Crystals that contain cobalt, calculated density and maximum atomic spin moment

Table lists 16 crystals that contain cobalt with density and maximum atomic spin moment, calculated with PBE in the unnamed plane-wave code. The mean atomic mass column comes from the formula, not from the calculations.

```json
[
  {"crystal": "Ti3Co3SiGe2", "structure": "P-6", "mean atomic mass (u)": 54.9, "density (g/cm³)": 6.74, "max. spin moment of an atom (μB)": 0.18},
  {"crystal": "Co2Si", "structure": "Pnma", "mean atomic mass (u)": 48.7, "density (g/cm³)": 7.60, "max. spin moment of an atom (μB)": 0.42},
  {"crystal": "Co5Ir3Si8", "structure": "Cm", "mean atomic mass (u)": 68.5, "density (g/cm³)": 8.95, "max. spin moment of an atom (μB)": 0.50},
  {"crystal": "Co5Pd3Si2Ge2", "structure": "Pmm2", "mean atomic mass (u)": 67.9, "density (g/cm³)": 8.93, "max. spin moment of an atom (μB)": 0.66},
  {"crystal": "Al6CoIr5", "structure": "Cmmm", "mean atomic mass (u)": 98.5, "density (g/cm³)": 12.18, "max. spin moment of an atom (μB)": 0.67},
  {"crystal": "AlCo8W3", "structure": "R3m", "mean atomic mass (u)": 87.5, "density (g/cm³)": 12.07, "max. spin moment of an atom (μB)": 0.91},
  {"crystal": "CoCu3", "structure": "Fm-3m", "mean atomic mass (u)": 62.4, "density (g/cm³)": 8.78, "max. spin moment of an atom (μB)": 1.54},
  {"crystal": "Co3Ag3Sn2", "structure": "R-3m", "mean atomic mass (u)": 92.2, "density (g/cm³)": 9.48, "max. spin moment of an atom (μB)": 1.67},
  {"crystal": "CoCuAuPt", "structure": "Pmm2", "mean atomic mass (u)": 128.6, "density (g/cm³)": 14.94, "max. spin moment of an atom (μB)": 1.97},
  {"crystal": "FeCo3B2", "structure": "Fmm2", "mean atomic mass (u)": 42.4, "density (g/cm³)": 7.98, "max. spin moment of an atom (μB)": 2.11},
  {"crystal": "MnFe6Co", "structure": "I4/mmm", "mean atomic mass (u)": 56.1, "density (g/cm³)": 8.18, "max. spin moment of an atom (μB)": 2.29},
  {"crystal": "La2TiCoO6", "structure": "Fm-3m", "mean atomic mass (u)": 48.1, "density (g/cm³)": 6.56, "max. spin moment of an atom (μB)": 2.46},
  {"crystal": "Fe4Co", "structure": "I4/m", "mean atomic mass (u)": 56.5, "density (g/cm³)": 8.11, "max. spin moment of an atom (μB)": 2.55},
  {"crystal": "FeCo3Ni3Pt", "structure": "P-4m2", "mean atomic mass (u)": 75.5, "density (g/cm³)": 10.73, "max. spin moment of an atom (μB)": 2.76},
  {"crystal": "Fe3Co2Pt", "structure": "P2/m", "mean atomic mass (u)": 80.1, "density (g/cm³)": 10.70, "max. spin moment of an atom (μB)": 2.87},
  {"crystal": "MnFeCoNi2", "structure": "Pc", "mean atomic mass (u)": 57.4, "density (g/cm³)": 8.25, "max. spin moment of an atom (μB)": 3.02}
]
```

The table gives no clear link between maximum atomic spin moment and density. MnFeCoNi2 has the largest maximum atomic spin moment in the table, 3.02 μB. Ti3Co3SiGe2 has the smallest, 0.18 μB. Mean maximum atomic spin moment: 0.44 μB for the 4 crystals that contain silicon, 2.07 μB for the others.

As is usual for PBE, volumes are slightly overestimated and densities correspondingly slightly underestimated.